Mean nearest-neighbour distance, minimum optical phonon frequency, transverse speed of sound and Poisson's ratio of crystals that contain sulfur

The numbers below are calculated, not measured. They give mean nearest-neighbour distance, minimum optical phonon frequency, transverse speed of sound and Poisson's ratio for 9 crystals that contain sulfur, from PBEsol runs in the unnamed code.

| crystal | structure | mean nearest-neighbour distance (Å) | min. optical phonon at Γ (cm⁻¹) | transverse speed of sound (km/s) | Poisson's ratio |
|---|---|---|---|---|---|
| LaSc2S4Cl | P4/mmm | 2.5268 | 41.8 | 2.3 | 0.376 |
| GaInS3 | R32 | 2.4752 | 65.9 | 2.4 | 0.354 |
| GaInS3 | P6_3/mmc | 2.4455 | −128.6 | 2.5 | 0.347 |
| Zn2CdHgS4 | R3m | 2.3877 | 26.9 | 2.0 | 0.349 |
| CdAg2GeSe2S2 | Fmm2 | 2.3825 | 27.7 | 1.7 | 0.378 |
| Ga4SeS3 | Pm | 2.3379 | 58.4 | 1.8 | 0.277 |
| WPbS4 | I4_1/a | 2.3224 | 35.3 | 1.4 | 0.371 |
| AlTlCu2SeS3 | P1 | 2.3210 | 60.9 | 2.2 | 0.339 |
| Ag2H6SeSO10 | P1 | 1.3561 | 41.2 | 1.5 | 0.381 |

Crystals with a larger mean nearest-neighbour distance mostly have a higher transverse speed of sound as well. It's a tendency, not a rule. Compare CdAg2GeSe2S2 with AlTlCu2SeS3. CdAg2GeSe2S2 has a larger mean nearest-neighbour distance (2.3825 Å against 2.3210 Å). Its transverse speed of sound, though, is lower: 1.7 km/s against 2.2 km/s. For AlTlCu2SeS3 the mean nearest-neighbour distance is 2.3210 Å, for WPbS4 it is 2.3224 Å, so nearly the same. The transverse speed of sound is 2.2 km/s for AlTlCu2SeS3 but 1.4 km/s for WPbS4. If a phonon frequency in the table is negative, read it as imaginary. That tells us the structure is unstable in this form.